Below you find the net spin moment per atom, mean nearest-neighbour distance and formation energy of 19 crystals that contain lead. None of these values were measured. They were calculated with r2SCAN in VASP 6.6.1. One column is different from the others. The mean atomic mass comes from the formula, not from the calculations.

```
crystal,structure,net moment per atom (μB),mean nearest-neighbour distance (Å),mean atomic mass (u),formation energy (eV/atom)
TiVPb2O6,P4/mmm,0.10,2.1096,61,-2.34
SrZrVPbO6,F-43m,0.10,2.1211,53,-2.87
ZrRuPb2O6,Fm-3m,0.20,2.1625,70,-1.96
TiRuPb2O6,I4/m,0.20,2.1104,66,-1.88
NiWPb2O6,I4/m,0.20,2.0837,75,-1.73
Sr2CrPbO6,Fm-3m,0.20,2.1189,53,-2.21
RuPb2BiO6,Fm-3m,0.30,2.1790,82,-1.12
CoPb2TeO6,Fm-3m,0.30,2.1121,70,-1.24
CaRu2PbO6,I-42m,0.40,2.0898,55,-1.61
NbFePb2O6,P4/mmm,0.48,2.1205,66,-1.97
TaFePb2O6,Pmm2,0.50,2.0226,75,-2.05
LaTiFePbO6,F-43m,0.50,2.1163,55,-2.65
FeGePb,Pbcm,0.82,2.6979,112,0.26
FeGePb,P4/mbm,0.85,2.6254,112,0.30
FeSnPb,Ima2,0.90,2.8328,127,0.23
Cr3NiPb4,P-3m1,1.39,2.7526,130,0.32
GdRu2Pb2,I4/mmm,1.43,2.7998,155,0.09
Fe2PtPb,F-43m,1.48,2.7498,128,0.18
Mn3Pb,Cu3Au type,3.01,2.9543,93,0.17
```

Take the 12 crystals that contain oxygen. Their net spin moment per atom averages 0.29 μB. The other crystals average 1.41 μB. Now compare the mean atomic mass with the net spin moment per atom. Crystals with a higher mean atomic mass mostly have a larger net spin moment per atom as well. This is a tendency, not a strict rule. The trend has exceptions, and NiWPb2O6 and LaTiFePbO6 are one example. NiWPb2O6 has a higher mean atomic mass than LaTiFePbO6 (75 u versus 55 u). Still, the net spin moment per atom of NiWPb2O6 is smaller (0.20 μB versus 0.50 μB).